This table covers 7 point defects in crystals that contain germanium. For each crystal it gives the outward shift of the neighbours and maximum gap near the Fermi level. The values come from calculations with LDA, run in VASP.

| crystal | crystal structure | defect | mean outward shift of neighbours (Å) | max. gap near the Fermi level (eV) |
|---|---|---|---|---|
| Mg2SiGeN4 | Pc | Si-on-Ge antisite, cell of 32 atoms | −0.09 | 3.644 |
| Mg2SiGeO6 | R3 | Ge-on-Mg antisite (site 2 of 2), cell of 40 atoms | 0.12 | 2.664 |
| SiGe5N8 | I-4 | Si-on-Ge antisite (site 1 of 2), cell of 28 atoms | −0.09 | 2.493 |
| Si9Ge3N16 | P1 | N vacancy (site 8 of 16), cell of 27 atoms | −0.09 | 2.093 |
| SiGeN2O | Cm | N vacancy (next to 2 Ge and 1 Si), cell of 29 atoms | −0.11 | 1.433 |
| SiGe | Pmma | Si-on-Ge antisite, cell of 32 atoms | −0.04 | 0.277 |
| GeSb2Te3Se | – | Te-on-Se antisite, sheet, cell of 28 atoms | 0.09 | 0.266 |

The maximum gap near the Fermi level ranges from 0.266 eV for the Te-on-Se antisite in GeSb2Te3Se to 3.644 eV for the Si-on-Ge antisite in Mg2SiGeN4. Knowing the outward shift of the neighbours of a crystal here says little about its maximum gap near the Fermi level. 4 crystals in the table contain nitrogen. Their mean maximum gap near the Fermi level is 2.416 eV. The mean for the other crystals is 1.069 eV.